Table of change in volume per atom, substitution energy and distance to the site's neighbours for vanadium-doped crystals

Below you'll find 10 vanadium-doped crystals with their change in volume per atom, substitution energy and distance to the site's neighbours. These are calculated values. The method was r2SCAN+D3(BJ)-ATM, run in the unnamed plane-wave code.

| crystal | crystal structure | defect | change in volume (%) | substitution energy (eV) | mean distance to neighbours (Å) |
|---|---|---|---|---|---|
| HfO2 | P4_2/nmc | V-doped, cell of 48 atoms | 0.19 | 3.94 | 1.8261 |
| ZrHf3Se3S5 | Cm | V-doped, cell of 24 atoms | −2.12 | 2.87 | 2.4895 |
| Nb2O5 | C2/c | V-doped, cell of 28 atoms | −1.69 | 1.78 | 1.9234 |
| TiS2 | CdI2 type | V-doped, cell of 27 atoms | −0.90 | 1.70 | 2.3805 |
| CaMoO4 | I4_1/a | V-doped, cell of 48 atoms | −0.28 | 1.38 | 1.7204 |
| TiB2 | P6/mmm | V-doped, cell of 24 atoms | −1.19 | 1.11 | 2.3464 |
| TaAs | I4_1md | V-doped, cell of 36 atoms | −0.64 | 0.40 | 2.5514 |
| GaN | wurtzite | V-doped, cell of 48 atoms | 0.35 | 0.09 | 1.9757 |
| GeSnO4 | Cmmm | V-doped, cell of 24 atoms | 0.61 | −2.52 | 1.9428 |
| K3NaSe2O8 | P-3m1 | V-doped, cell of 42 atoms | 0.72 | −3.77 | 1.7049 |

V-doped HfO2 has the highest substitution energy in the table, at 3.94 eV. V-doped K3NaSe2O8 has the lowest, at −3.77 eV. Crystals with a larger change in volume per atom mostly have a lower substitution energy. It is a tendency, not a strict rule. Compare V-doped HfO2 with V-doped TiB2. V-doped HfO2 has the larger change in volume per atom of the two, 0.19 % against −1.19 %. Its substitution energy is still higher, 3.94 eV against 1.11 eV.